### Results for point defects in crystals that contain sulfur: maximum atomic spin moment and gap between filled and empty levels

The table lists the maximum atomic spin moment and gap between filled and empty levels of 6 point defects in crystals that contain sulfur. All values were calculated with r2SCAN+rVV10 in VASP 6.6.1.

```
crystal   crystal structure                            defect  max. spin moment of an atom (μB)  gap between filled and empty levels (eV)
HfS2              CdI2 type        Ba-doped, cell of 27 atoms                               0.2                                      0.15
SnPS3                   R-3        Ga-doped, cell of 30 atoms                               0.3                                      0.04
ZrS2              CdI2 type        Mo-doped, cell of 27 atoms                               1.6                                      0.00
Sb2S3                  Pnma        Cu-doped, cell of 40 atoms                               0.5                                      0.00
Mn2Ga2S5              P-3m1  H interstitial, cell of 37 atoms                               4.4                                      0.00
Ge4Se3S                  Pm        Al-doped, cell of 32 atoms                               0.2                                      0.47
```

In most pairs of crystals, the one with the larger maximum atomic spin moment has the smaller gap between filled and empty levels.